Listed here are 12 films that contain molybdenum with their surface energy, density of states near the Fermi level and mean nearest-neighbour distance, each obtained from a PBEsol calculation in Quantum ESPRESSO.

| crystal | crystal structure | film | surface energy (J/m²) | DOS within 0.2 eV of the Fermi level (states/eV per atom) | mean nearest-neighbour distance (Å) |
|---|---|---|---|---|---|
| WMoN2(11-20) | P3m1 | 7.3 Å | 1.6 | 0.46 | 1.976 |
| WMo3N2(100) | Imm2 | 8.4 Å | 2.3 | 0.63 | 2.060 |
| TiMoN2(11-20) | P-6m2 | 7.2 Å | 2.4 | 0.77 | 2.025 |
| Ti2Mo3(100) | C2/m | 19.0 Å | 2.5 | 1.06 | 2.606 |
| W2MoSi6(001) | Fmmm | 6.8 Å | 2.6 | 0.69 | 2.536 |
| RuMoSi(110) | half-Heusler | 6.1 Å | 2.7 | 0.95 | 2.415 |
| Mo2SiC(100) | Pmn2_1 | 8.9 Å | 2.9 | 0.76 | 2.118 |
| NbWMo2(010) | Cmmm | 4.5 Å | 3.0 | 0.94 | 2.562 |
| WMo6(11-20) | R-3 | 17.6 Å | 3.3 | 0.68 | 2.640 |
| W2Mo(10-10) | CdI2 type | 15.4 Å | 3.7 | 0.59 | 2.637 |
| TaWMo(100) | Fmm2 | 6.4 Å | 3.9 | 1.34 | 2.587 |
| W4Mo(100) | C2/m | 6.4 Å | 4.0 | 1.02 | 2.606 |

Crystals with a higher surface energy mostly have a larger mean nearest-neighbour distance as well, though not in every case. The trend does not hold for Mo2SiC(100) and Ti2Mo3(100). Although Mo2SiC(100) has the higher surface energy (2.9 J/m² against 2.5 J/m²), its mean nearest-neighbour distance is smaller: 2.118 Å against 2.606 Å.

Another exception concerns W4Mo(100) and WMo6(11-20). With 4.0 J/m² against 3.3 J/m², W4Mo(100) has the higher surface energy of the two, but its mean nearest-neighbour distance (2.606 Å) is smaller than that of WMo6(11-20) (2.640 Å). Taking the 3 crystals that contain nitrogen separately, their mean surface energy is 2.1 J/m², and that of the others 3.2 J/m².